### Films with (010) faces: ionisation energy, electron affinity, surface energy and mean nearest-neighbour distance

This table holds 10 films with (010) faces. Each row gives the ionisation energy, electron affinity, surface energy and mean nearest-neighbour distance, calculated with PBEsol in GPAW.

```
crystal        crystal structure    film  ionisation energy (eV)  electron affinity (eV)  surface energy (J/m²)  mean nearest-neighbour distance (Å)
AlB2N3(010)                   Cc   8.0 Å                   5.358                    2.92                   2.29                                1.509
TaVO5(010)                P2_1/m   3.7 Å                   6.897                    5.04                   0.53                                1.760
HfSiO4(010)                 Cmmm   6.5 Å                   7.357                    5.28                   1.08                                1.836
MgZn3O4(010)                Amm2  11.7 Å                   5.969                    5.88                   2.83                                1.906
Nb2AsP(010)                 Imm2   3.4 Å                   4.919                    4.86                   2.14                                2.429
Cd3SeS2(010)                Imm2  12.6 Å                   5.770                    4.54                   0.43                                2.498
CdAs(010)                   Pbca  11.7 Å                   4.634                    4.20                   0.53                                2.547
Sr3P4(010)                  Fdd2   8.6 Å                   3.223                    2.23                   0.60                                2.572
Ge2SnSe3(010)                 Cm   4.0 Å                   4.914                    3.88                   0.24                                2.593
In3SbAsP(010)               Imm2   6.5 Å                   4.711                    4.60                   0.57                                2.622
```

Sr3P4(010) shows the smallest electron affinity, 2.23 eV. MgZn3O4(010) shows the largest, 5.88 eV. As a rule, a higher ionisation energy comes with a larger electron affinity. The rule is a tendency, not a law. An exception is AlB2N3(010) against In3SbAsP(010): AlB2N3(010) has the higher ionisation energy of the two (5.358 eV against 4.711 eV), yet its electron affinity of 2.92 eV is smaller than that of In3SbAsP(010) (4.60 eV). The 3 crystals that contain oxygen have a mean electron affinity of 5.40 eV. The others have a mean of 3.89 eV.